# Computed band gap and effective hole mass for crystals of three elements

The table lists the band gap and effective hole mass of 10 crystals of three elements, calculated with LDA in GPAW. Lattice parameters and atomic positions were fixed at the values from a PBE+D3(BJ) relaxation.

\begin{tabular}{lrrr}
\hline
crystal & structure & band gap (eV) & hole mass (mₑ) \\
\hline
Si3As2O9 & P6\_3/m & 4.614 & 3.15 \\
MgZnI4 & P2/m & 1.824 & 0.65 \\
CdPb2I6 & P3m1 & 1.770 & 0.78 \\
ZnPb2I6 & P3m1 & 1.273 & 0.59 \\
HgPb2I6 & P3m1 & 1.208 & 0.95 \\
Sn3SeS5 & Cm & 0.865 & 0.75 \\
Pt2SnS6 & P-31m & 0.784 & 0.72 \\
Sn4Se3S5 & P3m1 & 0.725 & 0.73 \\
MoTeSe & R3m & 0.528 & 1.07 \\
W2TeSe3 & P-6m2 & 0.423 & 1.02 \\
\hline
\end{tabular}

Within these crystals, the band gap gives little guide to the effective hole mass. Down the group, the effective hole mass values climb without interruption: ZnPb2I6 0.59 mₑ, CdPb2I6 0.78 mₑ, HgPb2I6 0.95 mₑ.